## Band gaps of crystals of two elements

The table lists the band gaps of 13 crystals of two elements, calculated with evGW@r2SCAN in VASP 6.6.1. The structures were relaxed beforehand with HSE06. The column for mean atomic mass is derived from the formula alone.

```
crystal	mean atomic mass (u)	band gap (eV)
GaSb (zinc blende)	95.74	0.9
Al2O3 (R-3c)	20.39	10.1
SiO2 (I-42d)	20.03	10.1
GeSe2 (P4_12_12)	76.86	2.5
GeSe2 (I-42d)	76.86	3.4
MgS (NiAs type)	28.18	5.7
SnSe2 (I-42d)	92.22	3.0
GeO2 (P4_12_12)	34.88	7.6
Rb2O (antifluorite)	62.31	3.5
SiGe (P-3m1)	50.36	1.1
SiC (P6_3mc)	20.05	3.4
MgS (rock salt)	28.18	5.0
MgS (zinc blende)	28.18	6.1
```

Al2O3 (20.39 u) and SiC (20.05 u) nearly match in mean atomic mass. In band gap they differ clearly, 10.1 eV against 3.4 eV. Where the mean atomic mass is higher, the band gap is mostly smaller. Compare GeO2 and SiC: the mean atomic mass is 34.88 u against 20.05 u, the band gap 7.6 eV against 3.4 eV, so GeO2 combines a higher mean atomic mass with a band gap that is larger. Likewise, GeSe2 (I-42d) has a higher mean atomic mass than SiGe (76.86 u against 50.36 u), while its band gap is larger: 3.4 eV against 1.1 eV. Mean band gap: 7.8 eV for the 4 crystals that contain oxygen, 3.5 eV for the rest.